For 9 cadmium vacancies, the table gives maximum shift of a host atom and defect formation energy. Everything in it was computed with PET-OMat-S+D3(BJ) in UPET.

| crystal | crystal structure | defect | max. shift of a host atom (Å) | defect formation energy (eV) |
|---|---|---|---|---|
| CsCdF3 | cubic perovskite | Cd vacancy, cell of 39 atoms | 0.176 | 6.78 |
| MgZnCdO3 | P3m1 | Cd vacancy (site 1 of 2), cell of 35 atoms | 0.247 | 4.67 |
| Cd5HgS6 | Cm | Cd vacancy (site 1 of 5), cell of 23 atoms | 0.193 | 3.89 |
| Cd5Se2S3 | R3m | Cd vacancy (site 1 of 5), cell of 29 atoms | 0.502 | 3.65 |
| Zn3CdS4 | P3m1 | Cd vacancy, cell of 31 atoms | 0.224 | 3.28 |
| Ga2CdSe4 | I-4 | Cd vacancy, +3% biaxial strain in the (001) plane, cell of 34 atoms | 0.349 | 2.88 |
| Cd8Te6SeS | Pmm2 | Cd vacancy (next to 2 Se and 2 Te), cell of 31 atoms | 0.440 | 2.29 |
| Cd3Te2Se | P3m1 | Cd vacancy (next to 4 Te), cell of 23 atoms | 0.431 | 2.28 |
| Cd2TeSe | R3m | Cd vacancy (next to 1 Se and 3 Te), cell of 27 atoms | 0.446 | 2.22 |

Crystals with a larger maximum shift of a host atom mostly have a lower defect formation energy, though not in every case. The Cd vacancy in Cd5Se2S3 doesn't fit that tendency. Its maximum shift of a host atom is larger than that of the Cd vacancy in Cd3Te2Se (0.502 Å against 0.431 Å), yet its defect formation energy is higher (3.65 eV against 2.28 eV). Averaged over the 5 crystals that contain selenium, the defect formation energy is 2.66 eV, compared with 4.66 eV for the others. The Cd vacancy in CsCdF3 has the highest defect formation energy in the table (6.78 eV), and the Cd vacancy in Cd2TeSe has the lowest defect formation energy (2.22 eV). For the defect energies, the atoms are taken from or given to the pure elements, and the defects carry no charge.